# A table of crystals that contain oxygen with volume per atom and band gap

The table below has 16 crystals that contain oxygen in it. The columns are volume per atom and band gap. None of it is measured. It all comes from PBE runs in CP2K.

```
crystal,volume per atom (Å³),band gap (eV)
AgAuO (half-Heusler),16.4,0.00
ZrHf2NbO8 (Pmm2),11.2,0.00
ReWMoO9 (P3m1),13.7,0.00
AlInO2 (R-3m),12.0,0.00
TiIr3O8 (C2/m),10.9,0.00
TiIrO3 (R3c),10.9,0.00
Na2Li2TeO (R-3m),21.1,0.23
Ce2ZrO6 (P-3m1),12.8,1.72
Sr3TiSnO7 (I4mm),14.2,1.83
TiGeN2O (Cc),15.9,2.48
BaCaO2 (P-6m2),18.0,2.49
Pb2ClOF (Cmme),22.2,2.56
TiC2O6 (C222),11.7,2.67
La2YAl3O9 (Cmmm),10.8,3.12
AlNO4 (P6_3mc),15.0,4.09
LuYAl2O6 (R32),10.3,5.29
```

In this set of crystals, the band gap and the volume per atom don't show a clear connection. Which crystal has the largest volume per atom? That's Pb2ClOF, at 22.2 Å³. The smallest belongs to LuYAl2O6, at 10.3 Å³.

Band gaps from PBE are usually smaller than measured ones.